### On the ionisation energy and band gap of films that contain silicon

The table lists the ionisation energy and band gap of 8 films that contain silicon, calculated with PBEsol in GPAW.

```
crystal         crystal structure                    film  ionisation energy (eV)  band gap (eV)
Si5Ge(010)                   Imm2         5.8 Å, H-capped                    4.70          1.379
Mg4SiGe(11-20)               R-3m                   9.0 Å                    3.86          0.443
Si4AsN3O2(110)                  –  9 Å, As at the surface                    5.51          0.875
SiGeO4(010)                    Pc                  10.2 Å                    7.99          3.581
MgSiN2(11-20)                P3m1                   4.6 Å                    5.16          1.563
Si2Ge(110)                   C2/m        11.1 Å, H-capped                    4.75          1.111
SiGe4Sn(010)                 Imm2         4.1 Å, H-capped                    4.71          1.341
SiGe(0001)                  P-6m2        19.3 Å, H-capped                    4.27          0.461
```

The band gap and the ionisation energy mostly rise together: crystals with a larger band gap usually show a higher ionisation energy. Si5Ge(010) and Si4AsN3O2(110) go against this tendency: Si5Ge(010) has the larger band gap of the two (1.379 eV against 0.875 eV), yet its ionisation energy, 4.70 eV, is lower than that of Si4AsN3O2(110), 5.51 eV. No crystal here exceeds SiGeO4(010) in band gap, and none falls below Mg4SiGe(11-20).